## Calculated surface energy, mean nearest-neighbour distance and work function of films that contain nitrogen

The 6 films that contain nitrogen in the table below were treated with rev-vdW-DF2 in CP2K, and their calculated surface energy, mean nearest-neighbour distance and work function are listed.

```
crystal,crystal structure,film,surface energy (J/m²),mean nearest-neighbour distance (Å),work function (eV)
Ba2N(10-11),R-3m,10.1 Å,0.36,2.6855,1.902
WN(10-10),wurtzite,5.1 Å,1.51,1.9106,5.226
HfTiN2(110),P4/mmm,6.6 Å,1.73,2.1324,2.712
ZrN(001),rock salt,9.1 Å,1.80,2.2218,2.408
MoN(11-20),WC type,8.5 Å,2.35,2.1307,4.400
ZrTi2N3(001),Immm,9.3 Å,3.13,2.1044,3.651
```

In general, the mean nearest-neighbour distance tends to be smaller where the work function is larger. This tendency is not without exceptions. MoN(11-20) has a larger work function than ZrTi2N3(001) (4.400 eV against 3.651 eV), yet its mean nearest-neighbour distance is larger (2.1307 Å against 2.1044 Å). Of the crystals considered, Ba2N(10-11) has the largest mean nearest-neighbour distance, at 2.6855 Å, whereas WN(10-10), at 1.9106 Å, has the smallest.